Crystals of space group P4/nmm that contain sulfur: band gap and lattice parameter a

The table lists band gap and lattice parameter a for 6 crystals of space group P4/nmm that contain sulfur, calculated with r2SCAN+rVV10 in VASP 6.6.1.

```
crystal  band gap (eV)   a (Å)
HfSiS             0.00  3.5173
Cd2SeS            0.16  3.9369
LaHS              0.33  4.0590
LuHS              0.66  3.6363
MgSnS2            0.72  4.8991
PbS               0.84  5.0711
```

The lattice parameter a ranges from 3.5173 Å for HfSiS to 5.0711 Å for PbS. On the whole, the band gap is larger for crystals whose lattice parameter a is larger. Not every pair fits. Although the lattice parameter a of Cd2SeS is larger than that of LuHS (3.9369 Å, 3.6363 Å), its band gap, 0.16 eV, is smaller than the 0.66 eV of LuHS.